**Calculated defect formation energy and density of states near the Fermi level of point defects in crystals that contain molybdenum**

Listed below are 15 point defects in crystals that contain molybdenum together with their defect formation energy and density of states near the Fermi level, as calculated with PBEsol in GPAW 26.7.0.

| crystal | crystal structure | defect | defect formation energy (eV) | DOS within 0.4 eV of the Fermi level (states/eV per atom) |
|---|---|---|---|---|
| CrMoC2 | P-3m1 | Mo vacancy, cell of 35 atoms | 5.5 | 0.54 |
| WMoSi4 | Cmmm | Mo vacancy, cell of 35 atoms | 3.8 | 0.13 |
| W3MoSi7Ge | Cm | Si vacancy (site 7 of 7), cell of 35 atoms | 2.9 | 0.31 |
| AlMoB | Cmcm | Mo vacancy, cell of 29 atoms | 2.9 | 0.31 |
| IrMoO5 | Amm2 | Ir vacancy, cell of 27 atoms | 2.2 | 0.27 |
| Mo3Si | Pm-3n | O interstitial, cell of 33 atoms | 1.0 | 0.48 |
| TiTaMo2Si8 | C222 | H interstitial, cell of 25 atoms | 1.0 | 0.38 |
| TaV4Mo | F-43m | V-on-Ta antisite, cell of 24 atoms | 0.7 | 0.71 |
| TiPd2MoSi4 | P4/mmm | H interstitial, cell of 33 atoms | 0.6 | 0.47 |
| MoN | P6_3/mmc | N vacancy, cell of 31 atoms | 0.4 | 0.43 |
| TaNbW5Mo | R3m | W-on-Ta antisite, cell of 32 atoms | 0.2 | 0.43 |
| Hf3MoC4 | R-3m | C vacancy (next to 3 Hf and 3 Mo), cell of 31 atoms | 0.2 | 0.25 |
| NbAl10Mo | R-3 | Mo-on-Nb antisite, cell of 48 atoms | 0.1 | 0.22 |
| WMoN2 | Imm2 | Mo vacancy (site 2 of 2), cell of 23 atoms | -0.6 | 0.44 |
| TaWMoP3 | P3m1 | Ta-on-W antisite, cell of 24 atoms | -1.0 | 0.40 |

No clear connection between the defect formation energy and the density of states near the Fermi level emerges from these data. The density of states near the Fermi level spans a range from 0.13 states/eV per atom for the Mo vacancy in WMoSi4 to 0.71 states/eV per atom for the V-on-Ta antisite in TaV4Mo. For the 4 crystals that contain tantalum, the density of states near the Fermi level averages 0.48 states/eV per atom. The other crystals in the table average 0.35 states/eV per atom. The energies listed are for neutral defects, where atoms are exchanged with the pure elements.